## Calculated values: mean nearest-neighbour distance, maximum atomic spin moment, density of states near the Fermi level and surface energy of films that contain nickel

Calculation setup: PBE, code VASP. The table gives mean nearest-neighbour distance, maximum atomic spin moment, density of states near the Fermi level and surface energy for 10 films that contain nickel.

```
crystal        crystal structure   film  mean nearest-neighbour distance (Å)  max. spin moment of an atom (μB)  DOS within 0.2 eV of the Fermi level (states/eV per atom)  surface energy (J/m²)
CrNiTe2(010)                Imm2  5.7 Å                               2.6473                              3.69                                                       0.80                   0.77
ZnFeNiSn(110)               P4mm  6.4 Å                               2.5444                              2.60                                                       0.72                   0.72
Mn2ZnNi(110)              P4/mmm  6.2 Å                               2.5088                              3.74                                                       0.61                   1.51
NiPt(11-20)              WC type  6.8 Å                               2.5050                              0.86                                                       1.51                   1.83
NiPd(11-20)                 R-3m  5.4 Å                               2.4944                              0.94                                                       1.76                   1.70
MnNi(110)                 P4/mmm  8.2 Å                               2.4760                              3.75                                                       0.68                   1.75
MnNi2Si(110)             Heusler  8.1 Å                               2.4177                              3.79                                                       0.61                   1.50
Fe3CoNi2(010)               C2/m  5.4 Å                               2.4106                              2.94                                                       1.12                   2.34
FeNi(11-20)                 R-3m  3.8 Å                               2.3765                              2.92                                                       1.11                   2.16
FeNiB2(010)                 Amm2  8.8 Å                               1.9341                              2.04                                                       0.53                   2.86
```

Crystals with a higher surface energy tend to have a smaller mean nearest-neighbour distance, though not without exceptions. The tendency breaks for NiPt(11-20) and MnNi2Si(110). Although the surface energy of NiPt(11-20) (1.83 J/m²) is higher than that of MnNi2Si(110) (1.50 J/m²), the mean nearest-neighbour distance of NiPt(11-20) (2.5050 Å) is larger than that of MnNi2Si(110) (2.4177 Å). Of all entries, CrNiTe2(010) has the largest mean nearest-neighbour distance, at 2.6473 Å. FeNiB2(010) has the smallest, at 1.9341 Å.